The table lists minimum direct gap and volume per atom for 8 crystals of two elements, calculated with revPBE+D3(BJ) in CP2K.

```
crystal          minimum direct gap (eV)  volume per atom (Å³)
Al2O3 (Cmcm)                        4.70                  8.06
CO2 (Ima2)                          7.06                  9.41
BP (wurtzite)                       2.81                 11.10
SiO2 (Ima2)                         6.15                 17.43
GeO2 (Ima2)                         3.77                 18.83
Na2O (Pn-3m)                        0.79                 21.00
LaCl3 (P6_3/m)                      4.59                 26.00
CdSe (wurtzite)                     0.75                 28.39
```

- The minimum direct gap and the volume per atom tend to move in opposite directions: a larger minimum direct gap usually comes with a smaller volume per atom.
- Compare LaCl3 with BP. With 4.59 eV, LaCl3 has a larger minimum direct gap than BP (2.81 eV), and still its volume per atom of 26.00 Å³ is larger than that of BP, which is 11.10 Å³.
- CdSe tops the table in volume per atom with 28.39 Å³, while Al2O3 comes last with 8.06 Å³.